For 13 crystals of space group R3m that contain sulfur, the density, formation energy and mean nearest-neighbour distance were calculated in VASP 6.6.1 with PBEsol. The results are tabulated here. Mean atomic mass is taken from the formula, not from the calculations.

| crystal | density (g/cm³) | formation energy (eV/atom) | mean nearest-neighbour distance (Å) | mean atomic mass (u) |
|---|---|---|---|---|
| Mg5TeS4 | 2.6 | -1.256 | 2.473 | 37.7 |
| Mg5TeSe2S2 | 3.0 | -1.188 | 2.524 | 47.1 |
| MgZn3HgS5 | 4.6 | -0.779 | 2.354 | 58.1 |
| AgGaS2 | 5.4 | -0.374 | 2.415 | 60.4 |
| Sn4SeS7 | 4.6 | -0.419 | 2.583 | 64.9 |
| AlCdAuS4 | 5.3 | -0.374 | 2.433 | 66.4 |
| NiGeTeS | 6.7 | -0.127 | 2.505 | 72.7 |
| Cd3Hg2SeS4 | 6.1 | -0.435 | 2.546 | 94.6 |
| InAgTeS | 7.0 | -0.231 | 2.758 | 95.6 |
| BeHg3SeS3 | 7.0 | -0.280 | 2.374 | 98.2 |
| Cd5Te4S | 5.7 | -0.397 | 2.723 | 110.5 |
| Bi3AsS3 | 6.6 | -0.082 | 2.384 | 114.0 |
| Zn2Hg6Te6SeS | 7.4 | -0.208 | 2.595 | 138.2 |

A higher density mostly goes with a higher formation energy in this table. One case against the trend: for Cd3Hg2SeS4 the density is 6.1 g/cm³ and the formation energy is -0.435 eV/atom, for AlCdAuS4 the density is 5.3 g/cm³ and the formation energy is -0.374 eV/atom. The higher density here comes with the lower formation energy. InAgTeS compared with Bi3AsS3 is an exception too. Although the density of InAgTeS is higher (7.0 g/cm³ against 6.6 g/cm³), its formation energy is lower: -0.231 eV/atom against -0.082 eV/atom. Of all entries, Bi3AsS3 shows the highest formation energy (-0.082 eV/atom) and Mg5TeS4 the lowest formation energy (-1.256 eV/atom). Of the listed crystals, 3 contain magnesium. Their mean formation energy is -1.074 eV/atom, against -0.293 eV/atom for the remainder.